**Minimum direct gap and formation energy of crystals of space group C2/m**

The values in this table are calculated minimum direct gap and formation energy for 11 crystals of space group C2/m, obtained with PBEsol as implemented in VASP. Unlike the other columns, the mean atomic mass follows directly from each formula.

```
crystal    mean atomic mass (u)  minimum direct gap (eV)  formation energy (eV/atom)
LiN3                      12.24                     4.09                     -0.2431
Zr2HfTiO8                 44.73                     2.48                     -3.4191
Zr2N2O                    45.29                     1.99                     -2.2386
HfGe3O8                   43.70                     1.97                     -2.1934
NaLiY2Se4                 65.45                     1.76                     -1.7096
Ga2In3N5                  55.39                     0.92                      0.0641
CsCu3S2                   64.61                     0.66                     -0.5099
Sc5Al3N8                  26.11                     0.42                     -1.7383
K2LaAlTe4                 94.31                     0.35                     -0.9823
Pb7Se2S5                 126.33                     0.19                     -0.5444
Pb5Se3S2                 133.70                     0.18                     -0.5408
```

A larger minimum direct gap is, as a rule, accompanied by a lower mean atomic mass. Zr2N2O departs from this pattern relative to Sc5Al3N8. Its minimum direct gap is larger, 1.99 eV against 0.42 eV, while its mean atomic mass is higher, 45.29 u against 26.11 u.